Band gap, effective electron mass, density and mean nearest-neighbour distance of crystals that contain lead

The table lists band gap, effective electron mass, density and mean nearest-neighbour distance for 14 crystals that contain lead, calculated with r2SCAN in VASP.

```
crystal	band gap (eV)	electron mass (mₑ)	density (g/cm³)	mean nearest-neighbour distance (Å)
Pb5Te2SeS2 (I4mm)	0.780	0.976	7.63	2.9371
SrTl2PbI6 (C2/m)	2.814	0.388	5.66	3.2957
Cd5PbSe4S2 (Cm)	1.109	0.221	5.46	2.6194
Ba4Ti5PbO15 (P4/mmm)	2.205	0.671	6.48	2.1532
Ba2Sn3PbO9 (P4/mmm)	1.779	0.235	7.79	2.2241
Cd2Pb2TeSe2S (Pm)	0.636	0.202	7.24	2.7908
Nb2Pb4O9 (P-3m1)	2.699	0.536	8.05	2.1178
ZnPb2O3 (C2/m)	2.143	0.699	7.46	2.1027
ZnHgPbS3 (C2)	0.818	0.490	6.78	2.4864
Cd5PbS6 (Cm)	1.411	0.313	4.95	2.5612
ZrHfPb2O6 (Fm-3m)	2.901	0.287	9.13	2.2344
PbZrO3 (cubic perovskite)	2.818	0.289	8.03	2.2485
GePbTe2 (Pm)	0.789	0.182	6.76	2.8905
CdPb3Se2S2 (I4/mmm)	0.332	0.306	7.47	2.8948
```

Sorting the crystals by mean nearest-neighbour distance leaves the effective electron masses without a clear trend. The 4 crystals that contain cadmium have a mean effective electron mass of 0.261 mₑ. The others average 0.475 mₑ. No crystal here exceeds the effective electron mass of Pb5Te2SeS2, which is 0.976 mₑ, and none falls below that of GePbTe2, which is 0.182 mₑ. Compare Pb5Te2SeS2 and CdPb3Se2S2. Their mean nearest-neighbour distances are nearly equal (2.9371 Å against 2.8948 Å), yet the effective electron mass of Pb5Te2SeS2 is 0.976 mₑ and that of CdPb3Se2S2 is 0.306 mₑ.